Table of band gap, mean nearest-neighbour distance and density for crystals of space group Cm

The table lists band gap, mean nearest-neighbour distance and density for 10 crystals of space group Cm, calculated with PBE+D3(BJ) in the unnamed plane-wave code.

```
crystal       band gap (eV)  mean nearest-neighbour distance (Å)  density (g/cm³)
Bi2Sb4Te7Se2           0.16                               2.9840             6.98
In3BiTe5Se             0.00                               2.9210             7.04
ScInTe3                0.00                               2.8761             6.04
GaSb3Te2Se3S           0.16                               2.6230             5.85
ZrHf2Se2S4             0.54                               2.5646             5.99
WMo3Se6S2              0.72                               2.4654             7.28
NbWSe2S2               0.00                               2.4611             7.24
Nb2SeS3Br4             1.10                               2.4284             4.69
Al6Se5S                1.17                               2.4171             3.39
WMoO4                  0.81                               2.0294             8.30
```

A larger mean nearest-neighbour distance tends to go with a smaller band gap, with some exceptions. The trend does not hold for Bi2Sb4Te7Se2 and NbWSe2S2. Bi2Sb4Te7Se2 has the larger mean nearest-neighbour distance, 2.9840 Å against 2.4611 Å, but its band gap is larger, 0.16 eV against 0.00 eV.

The mean nearest-neighbour distance hardly separates NbWSe2S2 (2.4611 Å) from Nb2SeS3Br4 (2.4284 Å), while the band gap does, at 0.00 eV and 1.10 eV. The largest mean nearest-neighbour distance belongs to Bi2Sb4Te7Se2, at 2.9840 Å. The smallest mean nearest-neighbour distance belongs to WMoO4, at 2.0294 Å.